Table of density and minimum optical phonon frequency, crystals of space group I-4m2

19 crystals of space group I-4m2 are listed below with their density and minimum optical phonon frequency. All values were calculated with GFN1-xTB in tblite 0.8.0.

```
crystal,density (g/cm³),min. optical phonon at Γ (cm⁻¹)
Si5Ge,2.639,96
B3PN2,3.245,328
AlGa2AsP2,3.739,72
Al2GaAs2P,3.799,65
AlGa2In2P5,3.886,50
Al3Ga2As5,4.374,49
Al3Ga2As4N,4.454,44
Al3Ga2SbAs4,4.561,-27
AlGa2As3,4.663,58
AlGa4As5,4.799,49
Al3Ga4BiAs6,4.836,-29
AlGa4As4N,4.919,48
In3AsP2,4.926,37
Ga5SbAs4,5.105,32
Si4Ge2PbC3,5.108,74
In5SbAs2P2,5.278,-28
In7SbAs6,5.617,-28
In5SbAs4,5.622,-27
In5As4N,5.873,-26
```

For B3PN2 the minimum optical phonon frequency is 328 cm⁻¹, the highest minimum optical phonon frequency listed. For Al3Ga4BiAs6 it is -29 cm⁻¹, the lowest minimum optical phonon frequency listed. A higher density mostly goes with a lower minimum optical phonon frequency in this table.

Si4Ge2PbC3 has a higher density than Al3Ga2As4N (5.108 g/cm³ against 4.454 g/cm³). Its minimum optical phonon frequency is nevertheless higher: 74 cm⁻¹ against 44 cm⁻¹. Of the listed crystals, 15 contain arsenic. Their mean minimum optical phonon frequency is 19 cm⁻¹, against 137 cm⁻¹ for the remainder.

Where the phonon table gives a negative frequency, the frequency is imaginary, and the structure is not stable in the form computed.